**Volume per atom and density for a set of crystals of space group R3m**

Calculated volume per atom and density are tabulated for 9 crystals of space group R3m. Calculations were done with PET-MAD-S 1.6 in UPET 0.3.1. Mean atomic masses are taken from the formulas, not from the calculations.

| crystal | mean atomic mass (u) | volume per atom (Å³) | density (g/cm³) |
|---|---|---|---|
| InPd5Sn | 109.4 | 17.507 | 10.4 |
| CaSnO2 | 47.7 | 16.834 | 4.7 |
| Si5Ge3Sn2 | 59.6 | 23.730 | 4.2 |
| Al2Ga2InSb5 | 91.7 | 30.351 | 5.0 |
| Al3InAs2P2 | 50.9 | 22.980 | 3.7 |
| SiGe3Sn | 72.9 | 24.601 | 4.9 |
| AlInAsP | 61.9 | 24.289 | 4.2 |
| KNa2Au3Sb2 | 114.9 | 27.873 | 6.8 |
| Al4Cd2Se7S | 65.5 | 22.409 | 4.9 |

Where the density is higher, the mean atomic mass is usually higher as well. Compare CaSnO2 (density 4.7 g/cm³, mean atomic mass 47.7 u) with Si5Ge3Sn2 (density 4.2 g/cm³, mean atomic mass 59.6 u). CaSnO2 has the higher density, yet the lower mean atomic mass. The density of Si5Ge3Sn2 is below that of CaSnO2 in spite of heavier atoms. This follows from the larger volume per atom of Si5Ge3Sn2, 23.730 Å³ against 16.834 Å³, since density equals mean atomic mass divided by volume per atom. The density ranges from 3.7 g/cm³ for Al3InAs2P2 to 10.4 g/cm³ for InPd5Sn.